### A table of minimum direct gaps for crystals of space group C2

For 8 crystals of space group C2, the minimum direct gaps were computed with HSE06@PBE in GPAW, and the results appear in the table. The structures used here had first been relaxed with r2SCAN+D3(BJ). No calculation was needed for the mean atomic mass, which followed from each formula.

\begin{tabular}{lrr}
\hline
crystal & minimum direct gap (eV) & mean atomic mass (u) \\
\hline
TeSeO6 & 4.130 & 38 \\
ZnGeCl6 & 3.874 & 44 \\
Si3GeC2O4 & 3.772 & 24 \\
B2AsN & 2.407 & 28 \\
NbI2O & 1.796 & 91 \\
AuSbP2Se6 & 1.761 & 85 \\
AgSbP2Se6 & 1.726 & 77 \\
Pt2SnSe4S2 & 1.302 & 99 \\
\hline
\end{tabular}

The minimum direct gap ranged from 1.302 eV for Pt2SnSe4S2 to 4.130 eV for TeSeO6. Broadly, the crystals with the larger minimum direct gaps were those with the lower mean atomic masses.

The tendency did not hold for TeSeO6 and Si3GeC2O4. Although TeSeO6 had the larger minimum direct gap, 4.130 eV against 3.772 eV, its mean atomic mass was higher (38 u against 24 u). Among the 3 crystals that contain oxygen, the minimum direct gap averaged 3.233 eV, against 2.214 eV among the rest.